Crystals of space group Ima2: density and band gap

Below are density and band gap of 10 crystals of space group Ima2, calculated with r2SCAN using VASP. The mean atomic mass follows directly from each formula and is not a result of the calculations.

| crystal | density (g/cm³) | band gap (eV) | mean atomic mass (u) |
|---|---|---|---|
| Al2AsP | 3.1 | 1.6 | 40.0 |
| Cd2TeSe | 5.6 | 0.8 | 107.8 |
| NbAg3Te3Se | 5.7 | 1.2 | 109.8 |
| PtSnSeS3 | 5.9 | 0.7 | 81.5 |
| GeSnN2 | 6.5 | 0.9 | 54.8 |
| ZrRuSi | 7.7 | 0.0 | 73.5 |
| TiTaSi | 9.1 | 0.0 | 85.6 |
| FeGePb | 9.8 | 0.0 | 111.9 |
| TaWSi | 14.3 | 0.0 | 131.0 |
| TaReSi | 14.7 | 0.0 | 131.7 |

A mean band gap of 0.0 eV holds for the 4 crystals that contain silicon, against 0.9 eV for the rest. As a rule, the entries with a larger band gap are those with a lower density. Compare NbAg3Te3Se with Cd2TeSe. NbAg3Te3Se has the larger band gap, 1.2 eV against 0.8 eV, and still its density of 5.7 g/cm³ is higher than the 5.6 g/cm³ of Cd2TeSe.